## Band gap and volume per atom in crystals of space group R3m

For 6 crystals of space group R3m, the band gap and volume per atom were calculated with vdW-DF-cx using SIESTA, and the results are collected in the following table.

| crystal | band gap (eV) | volume per atom (Å³) |
|---|---|---|
| In2AsP | 0.00 | 27.5 |
| InTlSe2 | 0.29 | 27.4 |
| WTe2 | 0.83 | 25.5 |
| WS2 | 0.93 | 17.7 |
| WSe2 | 0.97 | 20.4 |
| PbIBr | 2.42 | 38.4 |

No clear connection between the band gap and the volume per atom can be seen among these crystals. Exchanging one element for its heavier neighbour in the same group does not shift the band gap consistently, as the series WS2 0.93 eV, WSe2 0.97 eV, WTe2 0.83 eV shows. The band gap ranges from 0.00 eV for In2AsP to 2.42 eV for PbIBr.